The following table gives the calculated ionisation energy and electron affinity of 12 films with (110) faces. The calculations were carried out with HSE06@PBE in GPAW. The structures used here had previously been relaxed with PBE.

| crystal | crystal structure | film | ionisation energy (eV) | electron affinity (eV) |
|---|---|---|---|---|
| CsKF2(110) | P4/mmm | 5.8 Å | 6.865 | 0.707 |
| KCl(110) | CsCl type | 10.8 Å | 6.576 | 1.126 |
| NaCl(110) | rock salt | 4.0 Å | 7.581 | 1.807 |
| LiZnN(110) | half-Heusler | 7.0 Å | 3.802 | 2.333 |
| SiC(110) | zinc blende | 10.8 Å, H-capped | 5.676 | 2.922 |
| HfSiO4(110) | I4_1/amd | 9.4 Å | 9.162 | 2.991 |
| SiSn(110) | zinc blende | 6.4 Å, H-capped | 5.063 | 3.034 |
| NaAlAsI(110) | Fmmm | 14.7 Å | 4.624 | 3.402 |
| GaAs(110) | zinc blende | 10.2 Å | 5.283 | 3.877 |
| InAgS2(110) | I-42d | 4.2 Å | 6.872 | 3.888 |
| ZrGeTe4(110) | Cmc2_1 | 11.5 Å | 5.008 | 4.068 |
| CdF2(110) | fluorite | 3.9 Å | 9.559 | 4.342 |

When the entries are compared, no systematic connection is found between the ionisation energy and the electron affinity. Although CsKF2(110) and InAgS2(110) hardly differ in the ionisation energy, at 6.865 eV and 6.872 eV, a clear difference is seen in the electron affinity, at 0.707 eV and 3.888 eV. Among the crystals listed, CdF2(110) has the largest electron affinity, at 4.342 eV, whereas the smallest electron affinity, 0.707 eV, belongs to CsKF2(110).